The table lists the mean nearest-neighbour distance, elastic constant C44 and Debye temperature of 19 crystals that contain vanadium, calculated with SevenNet-l3i5 in SevenNet 0.13.0.

| crystal | mean nearest-neighbour distance (Å) | C44 (GPa) | elastic Debye temperature (K) |
|---|---|---|---|
| TiVCN (P4/mmm) | 2.09 | 117 | 818.1 |
| VAl3O6 (R-3) | 1.89 | 95 | 798.2 |
| Li2NbVO6 (P4/m) | 2.00 | 63 | 702.4 |
| Zr2V2C3N (R-3m) | 2.20 | 164 | 694.5 |
| ZrVN2 (P-3m1) | 2.18 | 89 | 593.2 |
| VMo2N3 (R32) | 2.14 | 92 | 586.3 |
| Ta5VN6 (P-62m) | 2.05 | 153 | 453.8 |
| V2MnRu (P4/mmm) | 2.54 | 66 | 428.2 |
| VMn (CsCl type) | 2.49 | 50 | 379.9 |
| V2ZnAl (P4/mmm) | 2.66 | 90 | 364.3 |
| VFeNi3Pd3 (P-4m2) | 2.59 | 79 | 357.7 |
| V6FePt (Pm-3) | 2.40 | 58 | 356.6 |
| V3Mo (P4/mmm) | 2.64 | 38 | 339.6 |
| TiVMnFe (P4mm) | 2.50 | 24 | 336.9 |
| NbV3 (P4/mmm) | 2.68 | 33 | 333.5 |
| VNiSb (half-Heusler) | 2.56 | 35 | 309.0 |
| VW4N5 (I4/m) | 2.07 | 62 | 292.0 |
| HfVNi2 (P4/mmm) | 2.59 | 35 | 222.5 |
| VCd2Ge (P4/mmm) | 2.87 | 11 | 144.7 |

In most cases, the crystal with the higher Debye temperature also has the higher elastic constant C44. Counterexample: Li2NbVO6 and Ta5VN6. Debye temperature: 702.4 K and 453.8 K. Elastic constant C44: 63 GPa and 153 GPa. So Li2NbVO6 has the higher Debye temperature and yet the lower elastic constant C44. Likewise, V3Mo has a higher Debye temperature than VW4N5 (339.6 K compared with 292.0 K), whereas its elastic constant C44 is lower (38 GPa compared with 62 GPa). Mean elastic constant C44: 113 GPa for the 6 crystals that contain nitrogen, 52 GPa for the rest.